Maximum gap near the Fermi level and distance to the site's neighbours of point defects in crystals that contain indium

All values in the table are calculated results: the maximum gap near the Fermi level and distance to the site's neighbours of 14 point defects in crystals that contain indium, obtained with LDA in CP2K 2026.2.

| crystal | crystal structure | defect | max. gap near the Fermi level (eV) | mean distance to neighbours (Å) |
|---|---|---|---|---|
| Y2Sc5InN8 | C222 | 10% Ti | 0.29 | 2.17 |
| AlGaInAs3 | Pmm2 | 25% Zn | 0.39 | 2.42 |
| Al5InN6 | Cm | B-doped, cell of 24 atoms | 2.73 | 1.69 |
| AlGa2In3N6 | Cm | 16.7% C | 0.54 | 2.06 |
| Mg2InCuS4 | I-42m | Ag-doped, cell of 32 atoms | 1.03 | 2.47 |
| Al5InSb6 | Pm | 8.33% Sn | 0.86 | 2.64 |
| ZnIn2Se4 | I-4 | Cd-doped, cell of 35 atoms | 0.83 | 2.61 |
| GaInN2 | R3m | Cd-doped, cell of 28 atoms | 0.25 | 2.17 |
| GaIn2P3 | P3m1 | Ge-doped, cell of 24 atoms | 0.50 | 2.37 |
| Ga4In4Se7S | P3m1 | 25% Zn | 0.22 | 2.38 |
| Ga4InP5 | R3m | 8.33% Zn | 1.11 | 2.33 |
| Al2InAs3 | C222 | Ge-doped, cell of 24 atoms | 0.85 | 2.48 |
| Al2Ga3InP6 | Pmm2 | 16.7% S | 1.06 | 2.36 |
| AlInS3 | R-3 | 25% Cd | 1.48 | 2.66 |

- For these crystals, the distance to the site's neighbours does not follow the maximum gap near the Fermi level in any obvious way.
- Of all the crystals in the table, AlInS3 with 25% Cd has the largest distance to the site's neighbours (2.66 Å) and B-doped Al5InN6 the smallest (1.69 Å).
- We split the table into the 4 crystals that contain nitrogen and the others. The mean distance to the site's neighbours is 2.02 Å for the first group and 2.47 Å for the second.